Table of distance to the site's neighbours, change in volume per atom and density of states near the Fermi level for point defects in crystals that contain aluminium

The values in this table are distance to the site's neighbours, change in volume per atom and density of states near the Fermi level for 10 point defects in crystals that contain aluminium, calculated in Quantum ESPRESSO at the PBE level.

| crystal | crystal structure | defect | mean distance to neighbours (Å) | change in volume (%) | DOS within 0.4 eV of the Fermi level (states/eV per atom) |
|---|---|---|---|---|---|
| Al3B4PN6 | Imm2 | 16.7% C | 1.66 | 3.061 | 0.13 |
| HfAl3 | I4/mmm | 25% Zr | 2.91 | 0.368 | 0.30 |
| VAl3 | I4/mmm | Si-doped, cell of 36 atoms | 2.74 | −0.658 | 0.30 |
| LaAl2Ge2 | P-3m1 | Sb-doped, cell of 30 atoms | 2.77 | 1.925 | 0.38 |
| AlNi | Cmmm | 25% Pd, −2% biaxial strain in the (110) plane | 2.51 | 3.575 | 0.40 |
| Al | fcc | 3.7% In | 2.93 | 2.435 | 0.42 |
| Al6SiGe | P-6m2 | 25% Zn | 2.84 | −0.697 | 0.42 |
| AlIn3Sb3As | Pmmm | 16.7% Cd | 3.06 | −0.529 | 0.51 |
| VAl | P4/mmm | 12.5% Ga | 2.73 | −0.284 | 0.75 |
| Hf2Al3Pd | R-3m | Au-doped, cell of 24 atoms | 2.65 | 0.508 | 0.76 |

Comparing the density of states near the Fermi level with the change in volume per atom across the table, no obvious trend shows up.